Table of volume per atom and density, crystals that contain sulfur

Set: 8 crystals that contain sulfur. Quantities: volume per atom and density. Source: PET-OMat-S calculations in UPET. The column of mean atomic mass needs no calculation. The formula fixes it.

```
crystal,structure,mean atomic mass (u),volume per atom (Å³),density (g/cm³)
Zn4CdS5,P3m1,53,21.33,4.2
ZrSiS4,I4_1/amd,41,21.59,3.2
ZrSnSe2S2,Cmm2,72,25.71,4.7
V2CuS4,spinel,42,17.16,4.1
Zr2SO3,Pmm2,44,16.93,4.3
HfSiS4,I4_1/amd,56,21.19,4.4
MgCr2S4,spinel,37,18.97,3.2
ScTaPb2S6,C2/m,83,23.16,6.0
```

In most cases, where the density is higher, the mean atomic mass is higher. Zr2SO3 goes against this. Its density is higher than that of Zn4CdS5 (4.3 g/cm³ against 4.2 g/cm³). Yet its mean atomic mass is lower (44 u against 53 u). Zn4CdS5 is less dense than Zr2SO3, although its atoms are heavier. The reason is volume. The volume per atom of Zn4CdS5 is 21.33 Å³. For Zr2SO3 it is 16.93 Å³. Density is mass over volume per atom.